The following table holds calculated values. It gives the effective hole mass, band gap and effective electron mass for 15 crystals that contain aluminium. The calculations used LAK in VASP. The crystal structures had been relaxed beforehand with a different method, r2SCAN. Mean atomic mass comes directly from the formula. The calculations do not produce it. Whether each of these crystals can be made is not shown by these calculations. Some have so far existed only on paper.

```
crystal     structure  hole mass (mₑ)  mean atomic mass (u)  band gap (eV)  electron mass (mₑ)
AlGaBN3          P3m1           0.596                    25           3.83                 0.4
AlGa2InO6          R3           1.693                    38           3.70                 0.3
LaAl2BiO6      P4/nbm           1.085                    50           3.61                 0.6
ZrAl2PbO6       I-42m           0.795                    45           2.34                 1.0
AlGaIn2O6          Cm           2.413                    42           2.30                 0.3
AlGa4P5           R3m           0.282                    46           2.26                 0.3
Al8As5P3           P2           0.331                    43           2.13                 0.3
InAlN2             Cm           1.476                    42           1.92                 0.2
Al3GaInP5         R3m           0.410                    42           1.87                 0.4
ZnAlSbTe          R3m           0.222                    85           1.86                 0.2
AlBAs2     I2_12_12_1           0.352                    47           1.56                 0.4
Sc3AlInN5         R3m           0.653                    35           1.50                 0.5
AlIn3N4            Pm           0.364                    53           1.06                 0.1
AlTlCdTe4         I-4           0.252                   122           0.78                 0.4
AlInSbP          P3m1           0.247                    74           0.77                 0.1
```

- No crystal in the table has an effective hole mass above that of AlGaIn2O6, which is 2.413 mₑ. None has an effective hole mass below that of ZnAlSbTe, which is 0.222 mₑ.
- In most cases, the crystal with the higher mean atomic mass has the smaller effective hole mass.
- LaAl2BiO6 and Al8As5P3 go against this tendency. The mean atomic mass of LaAl2BiO6 is higher, at 50 u against 43 u. Yet its effective hole mass is larger, at 1.085 mₑ against 0.331 mₑ.